The table below lists the maximum gap near the Fermi level and maximum shift of a host atom of 13 point defects in crystals that contain germanium, all calculated with r2SCAN in VASP 6.6.1.

```
crystal      crystal structure                                                defect  max. gap near the Fermi level (eV)  max. shift of a host atom (Å)
SiGeO4                  C222_1                          Si vacancy, cell of 23 atoms                                2.23                          0.605
SiGe3                     C2/m  Ge vacancy (next to 3 Ge and 1 Si), cell of 31 atoms                                0.20                          0.403
Si5Ge                       Cm                      O interstitial, cell of 37 atoms                                0.62                          0.337
Ti4PdPt3Ge4              P-43m                          Pt vacancy, cell of 23 atoms                                0.57                          0.214
Si3GeO8                   Cmmm            Si vacancy (site 1 of 2), cell of 23 atoms                                4.43                          0.166
Si5GeN8                    I-4            N vacancy (next to 3 Si), cell of 27 atoms                                1.26                          0.165
SiGe5N8                     Pm             N vacancy (site 3 of 8), cell of 27 atoms                                0.67                          0.159
Si15Ge                    Amm2                     Si interstitial, cell of 33 atoms                                0.56                          0.139
Ge7Te6Se                    R3     Se-on-Te antisite (site 1 of 2), cell of 28 atoms                                0.63                          0.128
Ge4Te3Se                    Cm     Se-on-Te antisite (site 1 of 2), cell of 24 atoms                                0.48                          0.109
Si3Ge5                    Pmm2                     Si interstitial, cell of 33 atoms                                0.64                          0.072
Si7Ge                       Cm     Ge-on-Si antisite (site 7 of 7), cell of 32 atoms                                0.53                          0.039
HfGeSn2O8                 Imm2     Hf-on-Sn antisite (site 1 of 2), cell of 36 atoms                                2.67                          0.016
```

Comparing the maximum gap near the Fermi level with the maximum shift of a host atom row by row, no consistent pattern shows up. The 3 crystals that contain oxygen have a mean maximum gap near the Fermi level of 3.11 eV, against 0.62 eV for the rest.